Each row is one of 9 crystals of space group C2/m, and the columns give the band gap and effective electron mass. The numbers are calculated, using mBJ as implemented in VASP 6.6.1. The geometry of each crystal comes from an earlier relaxation with PBEsol.

```
crystal,band gap (eV),electron mass (mₑ)
LiCu7O4,1.1,1.43
LiAu7O4,0.8,1.17
LiAg7O4,0.9,0.86
Na7LiO4,4.2,0.61
LiBiO3,2.2,0.58
Li2LaBiS4,2.4,0.58
K4AgAuAs2,1.9,0.45
Al2O3,6.5,0.43
Si3SnO8,5.0,0.40
```

The effective electron mass spans from 0.40 mₑ for Si3SnO8 up to 1.43 mₑ for LiCu7O4. In general, a larger band gap comes with a smaller effective electron mass in this table, with some exceptions. Not every pair fits. For Na7LiO4 the band gap is 4.2 eV and for K4AgAuAs2 it is 1.9 eV, so Na7LiO4 is ahead there. Its effective electron mass, however, is larger: 0.61 mₑ for Na7LiO4, 0.45 mₑ for K4AgAuAs2.